# Calculated density of states near the Fermi level and maximum atomic spin moment of point defects in crystals that contain iron

Below are 6 point defects in crystals that contain iron, each with its density of states near the Fermi level and maximum atomic spin moment as calculated with r2SCAN in GPAW. The crystal structures come from a prior relaxation with PBE.

| crystal | crystal structure | defect | DOS within 0.4 eV of the Fermi level (states/eV per atom) | max. spin moment of an atom (μB) |
|---|---|---|---|---|
| Fe7Co | Im-3m | Fe-on-Co antisite, cell of 32 atoms | 0.61 | 2.81 |
| HfFe2 | cubic Laves | 25% Zr | 0.49 | 2.40 |
| SrFeO2 | P4/mmm | 25% P | 0.25 | 3.13 |
| FeSe | NiAs type | 25% As | 1.00 | 3.01 |
| Zr2FeB2 | P4/mbm | 25% C | 0.51 | 1.85 |
| LuFe2 | cubic Laves | 25% Sc | 0.76 | 2.42 |

We find no clear link between the maximum atomic spin moment and the density of states near the Fermi level in this set.